## Maximum shift of a host atom and gap between filled and empty levels of point defects in crystals that contain oxygen

This table lists maximum shift of a host atom and gap between filled and empty levels for 12 point defects in crystals that contain oxygen, all calculated with PBE in the unnamed code.

```
crystal     crystal structure                                      defect  max. shift of a host atom (Å)  gap between filled and empty levels (eV)
Y2Si2O7                  C2/m                Si vacancy, cell of 32 atoms                           0.59                                      0.36
RbNaH2O2                   Pm   H vacancy (site 2 of 2), cell of 47 atoms                           1.25                                      0.78
Si3SnO8                  Immm  Si vacancy (6-fold site), cell of 35 atoms                           0.33                                      0.00
Hf3TiO8                 I-42m   O vacancy (4-fold site), cell of 23 atoms                           0.19                                      0.58
YAlO3                     R32            Y interstitial, cell of 41 atoms                           1.16                                      0.26
Li2MgMn3O8               R-3m                Li vacancy, cell of 55 atoms                           0.07                                      0.00
MgZnO2                   P3m1                Zn vacancy, cell of 35 atoms                           0.37                                      0.00
Sc2O3                    C2/m   O vacancy (site 4 of 5), cell of 29 atoms                           0.06                                      1.03
MgCoO2                 Pmn2_1         Co-on-Mg antisite, cell of 32 atoms                           0.04                                      0.31
NaLiAg2O2                C2/c                Li vacancy, cell of 23 atoms                           0.40                                      0.00
LaSc2GaO6                  R3  Sc vacancy (site 2 of 2), cell of 39 atoms                           0.39                                      0.00
Sc2GaInO6                  R3   O vacancy (site 1 of 2), cell of 39 atoms                           0.59                                      2.19
```

The largest maximum shift of a host atom in the table belongs to the H vacancy in RbNaH2O2, at 1.25 Å, and the smallest to the Co-on-Mg antisite in MgCoO2, at 0.04 Å. Between gap between filled and empty levels and maximum shift of a host atom there's no clear relation in this table. Take the 3 crystals that contain magnesium: mean maximum shift of a host atom 0.16 Å. The others: mean maximum shift of a host atom 0.55 Å.